## Calculated density and mean nearest-neighbour distance across crystals of space group P6_3mc

For 8 crystals of space group P6_3mc, the table gives the density and mean nearest-neighbour distance that UPET yields at the PET-OMat-S level. We derive the mean atomic mass from the formula, not from the calculations.

| crystal | density (g/cm³) | mean nearest-neighbour distance (Å) | mean atomic mass (u) |
|---|---|---|---|
| SiC | 3.17 | 1.89 | 20.0 |
| LiFeN | 3.97 | 1.93 | 25.6 |
| Al2GaN3 | 4.17 | 1.92 | 27.6 |
| ZnSnTe2 | 4.90 | 2.78 | 109.8 |
| NbBC2 | 4.99 | 1.79 | 31.9 |
| Ga3InN4 | 6.19 | 2.00 | 47.5 |
| MoC | 7.44 | 2.04 | 54.0 |
| MoN | 9.03 | 2.16 | 55.0 |

Of all entries, ZnSnTe2 has the largest mean nearest-neighbour distance, at 2.78 Å, and NbBC2 has the smallest, at 1.79 Å. Where the mean nearest-neighbour distance is larger, the mean atomic mass is usually higher too. LiFeN and NbBC2 run against this tendency: LiFeN has the larger mean nearest-neighbour distance of the two (1.93 Å against 1.79 Å), yet its mean atomic mass, 25.6 u, is lower than that of NbBC2, 31.9 u.